Effective hole mass and band gap of crystals that contain lead

Calculations with LAK in VASP were carried out for 9 crystals that contain lead, and the resulting effective hole mass and band gap are tabulated below. All structures had been relaxed with r2SCAN before the values were calculated. Mean atomic masses are taken from the chemical formula and are not results of the calculations.

| crystal | structure | mean atomic mass (u) | hole mass (mₑ) | band gap (eV) |
|---|---|---|---|---|
| Zr2Pb3O7 | I4/mmm | 76.3 | 0.6 | 2.6 |
| ZrHfPb2O6 | P4mm | 78.0 | 0.6 | 2.8 |
| CdHg3Pb2Te4Se2 | Cm | 149.7 | 0.6 | 0.9 |
| Pb2BiSb3S6O6 | P1 | 70.9 | 1.6 | 0.9 |
| LaTaPb2O6 | C2/m | 83.0 | 0.9 | 2.5 |
| HfSi3PbO9 | P-6c2 | 43.9 | 1.2 | 4.1 |
| PbBiSbS3O3 | P1 | 75.8 | 1.5 | 0.9 |
| Pb6SeS5 | P-6m2 | 123.5 | 0.3 | 1.7 |
| SnPb4Se2S3 | I4mm | 120.2 | 0.2 | 0.4 |

The effective hole mass mostly decreases as the mean atomic mass increases. CdHg3Pb2Te4Se2 does not follow this tendency. Compared with SnPb4Se2S3, it has the higher mean atomic mass (149.7 u against 120.2 u), but the larger effective hole mass (0.6 mₑ against 0.2 mₑ). LaTaPb2O6 is also an exception. Although a higher mean atomic mass is recorded for LaTaPb2O6 than for Zr2Pb3O7 (83.0 u vs. 76.3 u), a larger effective hole mass is obtained for it (0.9 mₑ vs. 0.6 mₑ).